### Results for crystals that contain tantalum: longitudinal speed of sound, transverse speed of sound and formation energy

I ran r2SCAN calculations in the unnamed plane-wave code for 12 crystals that contain tantalum, and the table gives the resulting longitudinal speed of sound, transverse speed of sound and formation energy.

| crystal | structure | longitudinal speed of sound (km/s) | transverse speed of sound (km/s) | formation energy (eV/atom) |
|---|---|---|---|---|
| Zr2TaC2N | P-3m1 | 7.6 | 4.5 | -1.3103 |
| Zr2TaC2N | P3m1 | 7.4 | 4.4 | -1.2014 |
| Rb2TaNbO6 | P4/mmm | 7.4 | 4.4 | -2.7544 |
| Ta3NbC4 | P4/mmm | 7.0 | 4.1 | -0.7322 |
| TaMoN2 | Pmm2 | 7.2 | 4.0 | -0.8769 |
| TaWMoP3 | P3m1 | 6.3 | 3.7 | -0.6988 |
| TaWGe4 | P4/mmm | 5.6 | 3.5 | -0.0124 |
| TaAgO3 | Fd-3m | 5.5 | 3.0 | -2.1735 |
| TaAlNiIr | P4mm | 5.3 | 2.9 | -0.6513 |
| TaNbMo2 | P2/m | 5.3 | 2.5 | -0.0926 |
| TaNbMo2 | Cmmm | 5.3 | 2.5 | -0.0943 |
| TaAg2Pt2 | Cm | 4.2 | 2.1 | -0.2605 |

The lowest formation energy belonged to Rb2TaNbO6 (-2.7544 eV/atom) and the highest formation energy to TaWGe4 (-0.0124 eV/atom). There was a general tendency for a higher formation energy to go with a lower transverse speed of sound. One exception was Ta3NbC4: its formation energy was higher than that of TaAgO3 (-0.7322 eV/atom against -2.1735 eV/atom), yet its transverse speed of sound was higher (4.1 km/s against 3.0 km/s). Another exception was TaWGe4. Its formation energy of -0.0124 eV/atom was higher than the -0.2605 eV/atom of TaAg2Pt2, but its transverse speed of sound, 3.5 km/s, was higher than the 2.1 km/s of TaAg2Pt2.